**Calculated lattice parameter a and minimum direct gap for crystals of space group P2/c**

The table below gives the lattice parameter a and minimum direct gap of 6 crystals of space group P2/c, calculated with rev-vdW-DF2 in CP2K 2026.2.

\begin{tabular}{lrr}
\hline
crystal & a (Å) & minimum direct gap (eV) \\
\hline
SnCl4 & 6.29 & 1.859 \\
HfI4 & 7.25 & 2.237 \\
TiCl4 & 6.10 & 2.356 \\
ZrCl4 & 6.29 & 3.452 \\
HfCl4 & 6.25 & 3.874 \\
HfF4 & 5.66 & 6.474 \\
\hline
\end{tabular}

Of all the crystals listed, HfI4 has the largest lattice parameter a (7.25 Å) and HfF4 the smallest (5.66 Å). A larger lattice parameter a usually goes with a smaller minimum direct gap in this table. This is a tendency, and it has exceptions. HfI4 and SnCl4 run against this: HfI4 has the larger lattice parameter a (7.25 Å against 6.29 Å), yet its minimum direct gap is larger (2.237 eV against 1.859 eV). A similar lattice parameter a does not mean a similar minimum direct gap. For SnCl4 the values are 6.29 Å and 1.859 eV, for HfCl4 they are 6.25 Å and 3.874 eV. Do not expect every group to give a clean trend: in TiCl4 6.10 Å, ZrCl4 6.29 Å, HfCl4 6.25 Å the lattice parameter a does not rise or fall throughout.